### The shear modulus and transverse speed of sound of crystals that contain tantalum

This table collects calculated values of shear modulus and transverse speed of sound for 12 crystals that contain tantalum. The calculations used MACE-MPA-0 as implemented in MACE. Unlike the other columns, the mean atomic mass requires no calculation beyond the formula. These calculations say nothing about whether every crystal listed can be made. A few exist only on paper.

```
crystal       structure  mean atomic mass (u)  shear modulus (GPa)  transverse speed of sound (km/s)
Ta5Nb             P-3m1                   166                31.71                               1.4
TaVW2            P4/mmm                   150                90.01                               2.4
HfTaSi             Ima2                   129                93.33                               2.7
LiTaRu2         Heusler                    98                80.77                               2.7
Ta3Nb3As2P4          Cm                    91               117.40                               3.5
ZrTaSi2Ge2           C2                    79               106.67                               3.6
Ta2Mo2Si5Ge3       Amm2                    76               137.19                               4.0
Sc3Ta3Al2N2        Amm2                    76                63.24                               2.8
TaAl6W             C2/m                    66               106.24                               3.8
TaNb4C5            C2/m                    61               185.62                               4.6
Ta2SbAsO8            P1                    57                44.52                               2.5
CaTa2O6        P4_2/mnm                    55                80.58                               3.4
```

The transverse speed of sound broadly follows the shear modulus. Compare TaVW2 with Sc3Ta3Al2N2. The shear modulus is 90.01 GPa for TaVW2 and 63.24 GPa for Sc3Ta3Al2N2. The transverse speed of sound, however, is 2.4 km/s for TaVW2 and 2.8 km/s for Sc3Ta3Al2N2, so it is lower for TaVW2.